Ran 9 crystals that contain nitrogen in UPET with PET-OMAD-S. The table lists the resulting mean nearest-neighbour distance and estimated Vickers hardness. Not computed: mean atomic mass. It is fixed by the formula.

```
crystal	structure	mean nearest-neighbour distance (Å)	mean atomic mass (u)	estimated Vickers hardness (GPa)
B4PN3	Cm	1.62	15	35.06
In8As4PN3	R3m	2.34	81	3.69
Ge2SnN4	R3m	1.98	46	20.20
Al6P5N	P31m	2.17	28	6.43
Al3GaP2N2	P3m1	2.03	30	7.47
GaIn2AsN2	Imm2	2.16	67	5.99
In5As3N2	R3m	2.36	83	3.78
Al4AsPN2	P-42m	2.07	30	9.89
GeSn5N8	F-43m	2.05	56	16.21
```

Crystals with a larger mean nearest-neighbour distance mostly have a lower estimated Vickers hardness. Not without exceptions. Not all pairs follow. For Al6P5N, mean nearest-neighbour distance is 2.17 Å and estimated Vickers hardness is 6.43 GPa. For GaIn2AsN2, mean nearest-neighbour distance is 2.16 Å and estimated Vickers hardness is 5.99 GPa. So the larger mean nearest-neighbour distance comes with the higher estimated Vickers hardness here. The estimated Vickers hardness of B4PN3 is the highest here, 35.06 GPa. That of In8As4PN3 is the lowest, 3.69 GPa. Split the table. The 3 crystals that contain indium have a mean estimated Vickers hardness of 4.49 GPa. The remaining ones have 15.88 GPa.